**Density and volume per atom of crystals that contain osmium**

For 14 crystals that contain osmium we calculated the density and volume per atom with PBE in VASP, and the results are gathered in the table below. The mean atomic mass is not a result of the calculations but follows directly from the chemical formula.

```
crystal	structure	density (g/cm³)	mean atomic mass (u)	volume per atom (Å³)
OsI3	ReO3 type	5.5	142.73	43.29
K3Os	P6_3/mmc	3.6	76.88	35.94
Pd4Os	Pm-3m	9.7	123.18	21.19
OsTe	I4mm	12.9	158.91	20.41
OsI	R-3m	13.3	158.56	19.82
Ti2CdOs2	P4/mmm	10.4	117.72	18.81
Ag3Os	Cu3Au type	12.7	128.46	16.82
NaOs2	P-3m1	13.4	134.48	16.67
Os2Mo	Immm	17.7	158.80	14.86
GaOs3	Cu3Au type	18.2	160.10	14.58
Os4C	Im-3m	18.2	154.59	14.13
Li3Os	P6/mmm	6.4	52.76	13.64
OsH	wurtzite	17.8	95.62	8.93
OsH3	Cu3Au type	13.7	48.31	5.84
```

Crystals with a larger volume per atom mostly have a lower density, although the trend is not strict. One exception to this is OsI, which has a larger volume per atom than Li3Os (19.82 Å³ against 13.64 Å³), yet its density of 13.3 g/cm³ is higher than the 6.4 g/cm³ of Li3Os.

The comparison between OsI and Li3Os shows that volume per atom does not settle density alone. The atoms of OsI occupy more space, but with a mean atomic mass of 158.56 u against 52.76 u, they are heavy enough to make OsI the denser crystal, as density is mean atomic mass over volume per atom. A further exception is found in GaOs3 and OsH3, where GaOs3 has the larger volume per atom of the two (14.58 Å³ versus 5.84 Å³) while its density (18.2 g/cm³) is higher than that of OsH3 (13.7 g/cm³). Because density is the mean atomic mass over the volume per atom, the heavier atoms of GaOs3 (160.10 u on average, against 48.31 u for OsH3) account for its higher density, even though each of its atoms has more room than in OsH3. Of all the crystals in the table, OsI3 has the largest volume per atom at 43.29 Å³, while OsH3 has the smallest at 5.84 Å³.